Below are 10 crystals of space group I4/m that contain oxygen. For each, the table gives lattice parameter a and formation energy as calculated with LDA in GPAW. Makeability is not shown here. Some entries are crystals that exist only on paper.

```json
[
  {"crystal": "TiSnPb2O6", "a (Å)": 5.555, "formation energy (eV/atom)": -2.1602},
  {"crystal": "TiAlBi2O6", "a (Å)": 5.325, "formation energy (eV/atom)": -2.3701},
  {"crystal": "HfTiPb2O6", "a (Å)": 5.586, "formation energy (eV/atom)": -2.7131},
  {"crystal": "Ca2ZnWO6", "a (Å)": 5.364, "formation energy (eV/atom)": -2.7993},
  {"crystal": "Sr2ZnWO6", "a (Å)": 5.481, "formation energy (eV/atom)": -2.8372},
  {"crystal": "Ca2TiSnO6", "a (Å)": 5.391, "formation energy (eV/atom)": -3.0354},
  {"crystal": "Sr2TiSnO6", "a (Å)": 5.521, "formation energy (eV/atom)": -3.0694},
  {"crystal": "Sr4CaO5", "a (Å)": 7.915, "formation energy (eV/atom)": -3.0983},
  {"crystal": "Sr2TaGaO6", "a (Å)": 5.501, "formation energy (eV/atom)": -3.1507},
  {"crystal": "Sr2HfTiO6", "a (Å)": 5.548, "formation energy (eV/atom)": -3.6201}
]
```

In this table, formation energy and lattice parameter a show no clear relation. Mean lattice parameter a: 6.223 Å for the 3 crystals that contain calcium, 5.502 Å for the rest. The formation energy is almost equal for Sr4CaO5 (−3.0983 eV/atom) and Sr2TaGaO6 (−3.1507 eV/atom). The lattice parameter a is not: 7.915 Å against 5.501 Å.